I ran MACE-MPA-0 calculations in MACE 0.3.16 for 15 crystals that contain gallium, and the table below gives the formation energy, minimum optical phonon frequency and maximum zone-centre phonon frequency without LO shift that came out of them.

| crystal | structure | formation energy (eV/atom) | min. optical phonon at Γ (cm⁻¹) | max. phonon at Γ, no LO shift (cm⁻¹) |
|---|---|---|---|---|
| Sc2GaPt8Sb | R3m | -0.5903 | -79 | 243.2 |
| Al5GaP3N3 | Cm | -0.7049 | 79 | 603.6 |
| GaIn2BiSb2 | Imm2 | -0.0722 | 36 | 184.8 |
| SmGa3Au | I-4m2 | -0.5809 | -26 | 249.8 |
| BaAl2Ga2 | Imm2 | -0.3489 | 62 | 276.0 |
| Al3GaIn2Sb6 | Cm | -0.1440 | 39 | 289.1 |
| Al2GaInSbAs3 | Amm2 | -0.3166 | 44 | 333.8 |
| YGa4InN6 | P3m1 | -0.4765 | 18 | 654.5 |
| GaAlN2 | P3m1 | -0.9922 | 173 | 697.9 |
| GaInO3 | P6_3/mmc | -1.8821 | 81 | 614.5 |
| GaPb2SbO6 | P4/mmm | -1.5007 | -66 | 675.2 |
| Ga2AsP | R3m | -0.3861 | 75 | 335.0 |
| YAl2GaN4 | Cm | -1.0757 | 104 | 690.1 |
| Nb6GaIn | Pm-3 | -0.0941 | 37 | 121.2 |
| GaCoRe2 | Heusler | 0.3025 | 72 | 196.1 |

The formation energy and the maximum zone-centre phonon frequency without LO shift broadly run against each other here, so that a higher formation energy usually comes with a lower maximum zone-centre phonon frequency without LO shift. Al2GaInSbAs3 and Sc2GaPt8Sb go against the trend. With a formation energy of -0.3166 eV/atom, Al2GaInSbAs3 lies above Sc2GaPt8Sb at -0.5903 eV/atom, while its maximum zone-centre phonon frequency without LO shift is higher, at 333.8 cm⁻¹ against 243.2 cm⁻¹. The same happens with GaAlN2 and GaInO3. At -0.9922 eV/atom, GaAlN2 has a higher formation energy than GaInO3 (-1.8821 eV/atom), but its maximum zone-centre phonon frequency without LO shift (697.9 cm⁻¹) is still higher than that of GaInO3 (614.5 cm⁻¹). Of all the crystals in the table, GaCoRe2 has the highest formation energy, at 0.3025 eV/atom, while GaInO3 has the lowest, at -1.8821 eV/atom. In the phonon table, any negative frequency should be read as an imaginary one. Where one appears, the structure is not stable in this form.